### Results for crystals that contain lanthanum: volume per atom and density

Below you will find volume per atom and density of 9 crystals that contain lanthanum. The numbers come from CHGNet 0.3.0+D3(BJ) calculations run in the chgnet package. The mean atomic mass column is worked out from the formula and is not an output of the calculations.

| crystal | structure | volume per atom (Å³) | mean atomic mass (u) | density (g/cm³) |
|---|---|---|---|---|
| LaNbSi2O8 | I-4m2 | 12.01 | 34.66 | 4.8 |
| LaClO | P4/nmm | 19.17 | 63.45 | 5.5 |
| LaOF | R-3m | 15.83 | 57.97 | 6.1 |
| LaSb5O12 | R-3m | 14.01 | 52.21 | 6.2 |
| La4Ti3O12 | R-3 | 12.21 | 46.91 | 6.4 |
| LaYTaNbO8 | P2 | 13.09 | 52.47 | 6.7 |
| La4NiO8 | Cmmm | 13.58 | 57.10 | 7.0 |
| La4PdO8 | Cmmm | 14.03 | 60.77 | 7.2 |
| LaAl2BiO6 | R32 | 10.87 | 49.78 | 7.6 |

The largest volume per atom in the table belongs to LaClO, at 19.17 Å³, and the smallest to LaAl2BiO6, at 10.87 Å³. In most cases a higher mean atomic mass goes along with a larger volume per atom. Compare LaYTaNbO8 with LaSb5O12: LaYTaNbO8 has the higher mean atomic mass, 52.47 u against 52.21 u, and still its volume per atom is smaller, 13.09 Å³ against 14.01 Å³.